# Ionisation energy, electron affinity and minimum direct gap for single layers

This table holds 10 single layers. Its columns give the ionisation energy, electron affinity and minimum direct gap. All values came from PBEsol calculations in GPAW 26.7.0. The geometries came from an earlier relaxation with PBE.

```
crystal,ionisation energy (eV),electron affinity (eV),minimum direct gap (eV)
TiSn3SeS7,6.493,6.0,0.5
WMoS4,5.891,4.2,1.7
Bi2As2TeSe3S2,5.485,5.2,0.6
WMoSe4,5.260,3.8,1.5
SnBi2Te4,5.192,4.5,1.0
GaGeSbSe4,5.157,4.8,0.4
GeSnO2,5.003,2.5,2.8
Sb2Te3,4.979,4.3,0.8
As2Te3,4.845,4.3,0.7
WMoTe4,4.768,3.7,1.0
```

Of all the crystals, GeSnO2 reached the largest minimum direct gap: 2.8 eV. GaGeSbSe4 had the smallest minimum direct gap: 0.4 eV. We saw a tendency in the table. Where the electron affinity was larger, the minimum direct gap was mostly smaller. The tendency failed for WMoS4 and WMoTe4. WMoS4 had a larger electron affinity (4.2 eV against 3.7 eV). But its minimum direct gap of 1.7 eV was larger than the 1.0 eV of WMoTe4.